Calculated mean nearest-neighbour distance and electron affinity of films that contain calcium

Listed below are 7 films that contain calcium together with their mean nearest-neighbour distance and electron affinity. Each value comes from a calculation with PBEsol in GPAW.

| crystal | crystal structure | film | mean nearest-neighbour distance (Å) | electron affinity (eV) |
|---|---|---|---|---|
| CaF2(111) | fluorite | 9.4 Å | 2.3444 | 1.327 |
| CaSO4(001) | Cmcm | 14.0 Å | 1.6266 | 1.581 |
| Ca3AsN(001) | Pnma | 6.7 Å | 2.4088 | 1.602 |
| CaSe(110) | rock salt | 6.2 Å | 2.8907 | 2.825 |
| CaTe(001) | rock salt | 15.7 Å | 3.1150 | 3.091 |
| CaZn2Sb2(11-20) | P-3m1 | 4.4 Å | 2.7180 | 3.346 |
| CaCd2Sb2(10-11) | P-3m1 | 14.2 Å | 2.8814 | 3.965 |

The electron affinity and the mean nearest-neighbour distance mostly move in the same direction. A crystal with a larger electron affinity usually also has a larger mean nearest-neighbour distance. Compare CaZn2Sb2(11-20) and CaSe(110): the electron affinity is larger for CaZn2Sb2(11-20) (3.346 eV as opposed to 2.825 eV), yet the mean nearest-neighbour distance of CaZn2Sb2(11-20) is smaller, at 2.7180 Å against 2.8907 Å. Although CaSO4(001) and Ca3AsN(001) share almost the same electron affinity (1.581 eV against 1.602 eV), the mean nearest-neighbour distance of CaSO4(001) is 1.6266 Å and that of Ca3AsN(001) is 2.4088 Å.